**Calculated lattice parameter a and bulk modulus of crystals with the wurtzite structure**

The following table contains calculated values of the lattice parameter a and bulk modulus for 7 crystals with the wurtzite structure. The calculations were carried out in CP2K with revPBE+D3(BJ).

| crystal | a (Å) | bulk modulus (GPa) |
|---|---|---|
| BN | 2.5325 | 385.39 |
| AlN | 3.0843 | 204.67 |
| GaN | 3.2011 | 181.31 |
| ZnO | 3.2654 | 132.19 |
| InN | 3.5658 | 126.91 |
| CdO | 3.6772 | 92.15 |
| InSb | 4.6010 | 43.66 |

InSb is found to have the largest lattice parameter a in the table (4.6010 Å), while BN has the smallest (2.5325 Å). The crystals fall in the opposite order by bulk modulus to that by lattice parameter a, with no exceptions.